For each of 8 crystals that contain hafnium the table gives minimum optical phonon frequency, shear modulus and transverse speed of sound from PET-OMat-S calculations run in UPET.

```
crystal       structure  min. optical phonon at Γ (cm⁻¹)  shear modulus (GPa)  transverse speed of sound (km/s)
HfO2           fluorite                            235.1                  116                               3.3
HfGaAu     half-Heusler                            151.2                   49                               2.0
HfIrSi2            Pmma                             21.6                   61                               2.4
HfVO4                Cm                             99.3                   51                               2.9
ZrHf2N2             R3m                             93.7                  106                               3.1
HfTiNb2N4          P2/m                           -187.0                  116                               3.6
ZrHfNi6           P-6m2                            106.8                   74                               2.7
MgHfSe3             R-3                             57.9                   25                               2.0
```

No pattern connecting transverse speed of sound and minimum optical phonon frequency emerges from this table. The highest minimum optical phonon frequency belongs to HfO2, at 235.1 cm⁻¹, and the lowest minimum optical phonon frequency to HfTiNb2N4, at -187.0 cm⁻¹.

Read negative phonon frequencies in the table as imaginary ones. One of them is enough to show that this form of the structure is not stable.